Using UPET 0.3.1 with PET-OMat-S, transverse speed of sound, density, elastic constant C33 and elastic constant C12 were calculated for 9 crystals that contain sulfur. The table gives the results.

| crystal | transverse speed of sound (km/s) | density (g/cm³) | C33 (GPa) | C12 (GPa) |
|---|---|---|---|---|
| MgHg4SeS4 (R3m) | 1.596 | 6.381 | 80.94 | 40 |
| AgGaS2 (P-4m2) | 2.231 | 4.553 | 94.66 | 29 |
| Mg4CdSe3S2 (I-4m2) | 2.268 | 3.275 | 58.59 | 29 |
| PtSnS4 (P-4m2) | 2.279 | 5.368 | 68.14 | 17 |
| Zn6TeSe4S (P3m1) | 2.309 | 5.005 | 104.43 | 35 |
| MgZn2CdS4 (P3m1) | 2.493 | 3.672 | 112.78 | 45 |
| Zn2AlAgS4 (I-42m) | 2.618 | 3.910 | 87.33 | 57 |
| Li6SeS2 (I4/mmm) | 3.742 | 2.096 | 76.96 | 18 |
| Ti6SeS5 (P-6m2) | 4.491 | 4.803 | 286.93 | 59 |

Between PtSnS4 (17 GPa) and Ti6SeS5 (59 GPa) lies the whole spread of elastic constant C12 in this table. The elastic constant C33 mostly follows the elastic constant C12: the higher the one, the higher the other, with some exceptions. Not every pair fits. MgHg4SeS4 has 40 GPa for the elastic constant C12 and AgGaS2 has 29 GPa, but the elastic constant C33 of MgHg4SeS4 (80.94 GPa) is lower than that of AgGaS2 (94.66 GPa). Here too the tendency breaks down. With 57 GPa, Zn2AlAgS4 has a higher elastic constant C12 than Zn6TeSe4S (35 GPa). Its elastic constant C33 of 87.33 GPa is nonetheless lower than the 104.43 GPa found for Zn6TeSe4S. Averaged over the 3 crystals that contain zinc, the elastic constant C12 is 46 GPa, against 32 GPa for the rest.